This table contains 12 cadmium-doped crystals with their distance to the site's neighbours, change in volume per atom and substitution energy, calculated with r2SCAN in VASP 6.6.1.

```
crystal	crystal structure	defect	mean distance to neighbours (Å)	change in volume (%)	substitution energy (eV)
Ba2AlSbO6	Fm-3m	Cd-doped, cell of 40 atoms	2.159	4.97	6.8
AlIn3O6	R3	Cd-doped, cell of 40 atoms	2.296	0.46	3.2
Al2CuRu	P4/mmm	Cd-doped, cell of 32 atoms	2.658	1.63	1.9
NbAl10W	P312	Cd-doped, cell of 48 atoms	2.864	1.10	1.7
AlPd	CsCl type	Cd-doped, cell of 32 atoms	2.765	1.37	1.0
InIr3	Cu3Au type	Cd-doped, cell of 32 atoms	2.802	-0.10	0.9
LuAl3	P6_3/mmc	Cd-doped, cell of 24 atoms	2.986	1.19	0.5
InCuSe2	I-42d	Cd-doped, cell of 32 atoms	2.642	-0.29	0.3
Na3InO2	Pmmm	Cd-doped, cell of 24 atoms	2.008	0.40	0.2
ZnPd6Pb	P4/mmm	Cd-doped, cell of 32 atoms	2.829	-0.84	0.1
TaBiSN2	P-6m2	Cd-doped, cell of 30 atoms	2.355	-0.81	-0.6
Cu2HgSnS4	I-42m	Cd-doped, cell of 32 atoms	2.549	-0.15	-1.1
```

Of all entries, Cd-doped Ba2AlSbO6 has the largest change in volume per atom, at 4.97 %, and Cd-doped ZnPd6Pb the smallest, at -0.84 %. A larger change in volume per atom mostly goes with a higher substitution energy. Cd-doped AlPd and Cd-doped AlIn3O6 do not follow this tendency. The change in volume per atom of Cd-doped AlPd is larger (1.37 % vs. 0.46 %), yet its substitution energy is lower than that of Cd-doped AlIn3O6 (1.0 eV vs. 3.2 eV). Another case: Cd-doped Cu2HgSnS4 has a larger change in volume per atom than Cd-doped ZnPd6Pb (-0.15 % vs. -0.84 %), while the substitution energy of Cd-doped Cu2HgSnS4 (-1.1 eV) is lower than that of Cd-doped ZnPd6Pb (0.1 eV). The 6 crystals that contain aluminium have a mean change in volume per atom of 1.79 %. For the others, the mean is -0.30 %. Neutral defects only. Atoms added or removed are exchanged with the pure elements.